Crystals with the half-Heusler structure: calculated lattice parameter a, minimum direct gap and phonon-limited hole mobility at 300 K

Here we look at 9 crystals with the half-Heusler structure. Their lattice parameter a, minimum direct gap and phonon-limited hole mobility at 300 K, given in the table, come from calculations with r2SCAN carried out in VASP. For the mobility, the bands were fitted to HSE06 in VASP, and the electron–phonon couplings come from a GGA in Quantum ESPRESSO.

<table>
<tr><th>crystal</th><th>a (Å)</th><th>minimum direct gap (eV)</th><th>hole mobility at 300 K (cm²/(V s))</th></tr>
<tr><td>BaSrSi</td><td>7.838</td><td>0.355</td><td>25.3</td></tr>
<tr><td>BaSrGe</td><td>7.863</td><td>0.357</td><td>16.0</td></tr>
<tr><td>BaSrSn</td><td>8.233</td><td>0.520</td><td>16.5</td></tr>
<tr><td>NbInPt</td><td>6.239</td><td>0.707</td><td>866.8</td></tr>
<tr><td>ScRhTe</td><td>6.282</td><td>0.794</td><td>558.6</td></tr>
<tr><td>LiZnSb</td><td>6.345</td><td>1.239</td><td>423.4</td></tr>
<tr><td>ZrPdGe</td><td>6.136</td><td>1.486</td><td>150.5</td></tr>
<tr><td>HfPdSn</td><td>6.318</td><td>1.580</td><td>114.8</td></tr>
<tr><td>HfPdGe</td><td>6.091</td><td>1.801</td><td>133.3</td></tr>
</table>

There is a general tendency for the minimum direct gap to be smaller in crystals whose lattice parameter a is larger, even if not every pair follows it. One exception is BaSrSn compared with BaSrSi. Its lattice parameter a of 8.233 Å exceeds the 7.838 Å of BaSrSi, while its minimum direct gap of 0.520 eV is larger than the 0.355 eV of BaSrSi.